**Volume per atom and density across crystals of three elements**

The table lists the volume per atom and density of 9 crystals of three elements, calculated with AM05 in VASP. Mean atomic mass is set by the formula alone and is not a calculated quantity.

| crystal | structure | mean atomic mass (u) | volume per atom (Å³) | density (g/cm³) |
|---|---|---|---|---|
| ScHfN2 | P4/mmm | 62.9 | 11.2 | 9.4 |
| Cr4AlGa | P4/nmm | 50.8 | 12.1 | 7.0 |
| GaIn3N4 | P-43m | 58.8 | 14.4 | 6.8 |
| Cu2ClF | P4/mmm | 45.4 | 13.6 | 5.5 |
| Ga2SbAs | R3m | 84.0 | 25.8 | 5.4 |
| TiNbSi4 | I4/mmm | 42.2 | 16.1 | 4.3 |
| Na2GeO3 | Cmc2_1 | 27.8 | 14.1 | 3.3 |
| Mg10GeBi | C2 | 43.7 | 22.4 | 3.2 |
| Mg2TeS | Cm | 52.1 | 27.7 | 3.1 |

Broadly, a larger volume per atom goes with a lower density in this set. Despite a volume per atom of 25.8 Å³, larger than the 14.1 Å³ of Na2GeO3, Ga2SbAs has a density of 5.4 g/cm³, which is higher than the 3.3 g/cm³ of Na2GeO3. Despite a larger volume per atom, Ga2SbAs is denser than Na2GeO3. Its atoms weigh 84.0 u on average, against 27.8 u, and that accounts for the difference.